Table of calculated lattice parameter a and band gap: crystals of space group I-4

This table gives calculated values, not measured ones: the lattice parameter a and band gap of 9 crystals of space group I-4, obtained with SCAN in VASP.

| crystal | a (Å) | band gap (eV) |
|---|---|---|
| BeSO4 | 4.479 | 7.89 |
| Sc2AlGaN4 | 4.696 | 3.16 |
| ZrHfTiGeO8 | 4.906 | 3.59 |
| AlPO4 | 4.988 | 6.45 |
| BaWMoPbO8 | 5.530 | 3.80 |
| AlPS4 | 5.577 | 2.81 |
| Al2CdS4 | 5.578 | 3.36 |
| AlPSe4 | 5.889 | 1.73 |
| MgCdGe2As4 | 5.953 | 0.58 |

The table shows a tendency for the band gap to decrease as the lattice parameter a increases. The tendency does not hold between BaWMoPbO8 and Sc2AlGaN4: the lattice parameter a is 5.530 Å for BaWMoPbO8 and 4.696 Å for Sc2AlGaN4, but the band gap is 3.80 eV for BaWMoPbO8 and 3.16 eV for Sc2AlGaN4, so BaWMoPbO8 has the larger band gap. With only one element exchanged down its group, the band gap drops step by step: AlPO4 6.45 eV, AlPS4 2.81 eV, AlPSe4 1.73 eV. MgCdGe2As4 marks the lower end of the band gap values with 0.58 eV, and BeSO4 the upper end with 7.89 eV. Averaged over the 4 crystals that contain oxygen, the band gap is 5.43 eV, compared with 2.33 eV for the rest.

Some of the crystals here exist only on paper, and calculations like these do not tell which of them can be made.